Crystals that contain aluminium: volume per atom and density

Using SevenNet with SevenNet-l3i5, the volume per atom and density were calculated for 8 crystals that contain aluminium, and the results are collected in the table below. The mean atomic mass is included for comparison. It is found from the formula rather than from the calculations.

```
crystal              mean atomic mass (u)  volume per atom (Å³)  density (g/cm³)
AlGaN2O8 (C2)                        21.1                  11.3            3.105
La3Al2FeO9 (P4/mmm)                  44.7                  11.4            6.485
Al2Ga4As3N3 (P3m1)                   50.0                  16.9            4.914
Al7Co4Ir (Pmmm)                      51.4                  14.9            5.731
YAl (CsCl type)                      57.9                  23.4            4.105
Al5CuW2 (P4/mmm)                     70.8                  14.7            7.976
Al2GaInSe6 (R3)                      71.2                  22.9            5.163
AlIn2As2P (Cm)                       72.9                  26.5            4.567
```

As a rough trend, the mean atomic mass is higher for crystals whose volume per atom is larger. Al2Ga4As3N3 departs from this tendency: its volume per atom is larger than that of Al5CuW2 (16.9 Å³ against 14.7 Å³), yet its mean atomic mass is lower (50.0 u against 70.8 u). Looking at the volume per atom, the two ends of the range are AlIn2As2P with 26.5 Å³ and AlGaN2O8 with 11.3 Å³.